Crystals that contain arsenic: maximum zone-centre phonon frequency without LO shift, elastic constant C11 and elastic constant C12

For 9 crystals that contain arsenic, maximum zone-centre phonon frequency without LO shift, elastic constant C11 and elastic constant C12 were calculated with SevenNet-l3i5 using SevenNet 0.13.0. The results are given below.

```
crystal     structure  max. phonon at Γ, no LO shift (cm⁻¹)  C11 (GPa)  C12 (GPa)
Cu3AsSe3          R3c                                 216.6       29.6       14.7
Al5Sb4As          R3m                                 317.0       73.9       36.8
Al2InAs3         P3m1                                 340.0      102.0       40.1
Al2Ga3As4P        R3m                                 411.8      111.1       43.0
AlGa6As4P3        R3m                                 351.1      114.5       43.8
Ta2AsP          P-6m2                                 341.9      209.5       77.5
LiAg2AsO4       I-42m                                 714.7       92.8       81.0
CdCoSi2As2        R3m                                 364.9      136.5      102.8
Ti6GaAs         P-6m2                                 270.2      165.6      139.5
```

Elastic constant C12 ranges from 14.7 GPa for Cu3AsSe3 to 139.5 GPa for Ti6GaAs. In general, where the elastic constant C11 is higher, the elastic constant C12 is higher too. The tendency does not hold for Al2Ga3As4P compared with LiAg2AsO4. Although the elastic constant C11 of Al2Ga3As4P is higher (111.1 GPa against 92.8 GPa), its elastic constant C12, 43.0 GPa, is lower than the 81.0 GPa of LiAg2AsO4. For the subset of 4 crystals that contain aluminium, the average elastic constant C12 is 40.9 GPa. The complementary subset averages 83.1 GPa.